Using VASP, the minimum direct gap and ionisation energy of the 6 films with (11-20) faces that contain nitrogen collected in this table were computed with rSCAN. All crystal structures were relaxed beforehand with r2SCAN.

```
crystal,crystal structure,film,minimum direct gap (eV),ionisation energy (eV)
GaAlN2(11-20),P3m1,7.9 Å,2.5,5.932
AlBN2(11-20),R3m,5.7 Å,3.3,5.571
Al3AsPN(11-20),P3m1,7.3 Å,1.7,5.563
B2PN(11-20),R3m,7.2 Å,1.2,5.262
ScAlN2(11-20),R3m,9.8 Å,2.3,4.400
Ca2BrN(11-20),R-3m,3.7 Å,1.4,3.080
```

There is a general tendency for the ionisation energy to be higher where the minimum direct gap is larger. This does not hold for AlBN2(11-20) compared with GaAlN2(11-20). With a larger minimum direct gap, 3.3 eV versus 2.5 eV, AlBN2(11-20) nonetheless has a lower ionisation energy, 5.571 eV versus 5.932 eV. Of all entries, B2PN(11-20) has the smallest minimum direct gap at 1.2 eV, whereas AlBN2(11-20) reaches 3.3 eV, the largest minimum direct gap listed.